Each of the 10 bismuth-doped crystals that contain selenium below was calculated with SevenNet-0 in SevenNet, and the table gives the resulting distance to the site's neighbours and substitution energy.

\begin{tabular}{lrrrr}
\hline
crystal & crystal structure & defect & mean distance to neighbours (Å) & substitution energy (eV) \\
\hline
Zn3TeSeS & P3m1 & Bi-doped, cell of 36 atoms & 2.69 & 2.168 \\
Mg4ZnHgSe2S4 & Cm & Bi-doped, cell of 24 atoms & 2.76 & 2.513 \\
Mg2HgSeS2 & P3m1 & Bi-doped, cell of 24 atoms & 2.79 & 1.475 \\
ZnHgTeSe & R3m & Bi-doped, cell of 28 atoms & 2.81 & 0.667 \\
Sn3Se4S2 & – & Bi-doped, sheet, cell of 27 atoms & 2.86 & 0.543 \\
SnSeS & Imma & Bi-doped, cell of 24 atoms & 2.86 & 0.477 \\
HfSe2 & – & Bi-doped, sheet, cell of 36 atoms & 2.90 & 3.287 \\
CdPb2SeS2 & P3m1 & Bi-doped, cell of 24 atoms & 2.91 & 0.294 \\
SnSe & rock salt & Bi-doped, cell of 32 atoms & 3.00 & 0.296 \\
Ge3Sn3TeSe5 & P3m1 & Bi-doped, cell of 36 atoms & 3.12 & 0.320 \\
\hline
\end{tabular}

The substitution energy is highest for Bi-doped HfSe2 (3.287 eV) and lowest for Bi-doped CdPb2SeS2 (0.294 eV). The distance to the site's neighbours and the substitution energy tend to run against each other. A larger distance to the site's neighbours usually comes with a lower substitution energy.

Compare Bi-doped HfSe2 and Bi-doped Mg2HgSeS2: the distance to the site's neighbours is 2.90 Å for Bi-doped HfSe2 and 2.79 Å for Bi-doped Mg2HgSeS2, while the substitution energy is 3.287 eV and 1.475 eV. So here the larger distance to the site's neighbours goes with the higher substitution energy. The same holds for Bi-doped Ge3Sn3TeSe5 against Bi-doped CdPb2SeS2. With 3.12 Å, the distance to the site's neighbours of Bi-doped Ge3Sn3TeSe5 is larger than that of Bi-doped CdPb2SeS2 (2.91 Å), and still the substitution energy of Bi-doped Ge3Sn3TeSe5, 0.320 eV, is higher than that of Bi-doped CdPb2SeS2, 0.294 eV. The mean substitution energy is 0.409 eV for the 4 crystals that contain tin and 1.734 eV for those that do not. Compare Bi-doped HfSe2 and Bi-doped CdPb2SeS2. Their distances to the site's neighbours nearly match (2.90 Å against 2.91 Å), while their substitution energies are clearly apart (3.287 eV against 0.294 eV).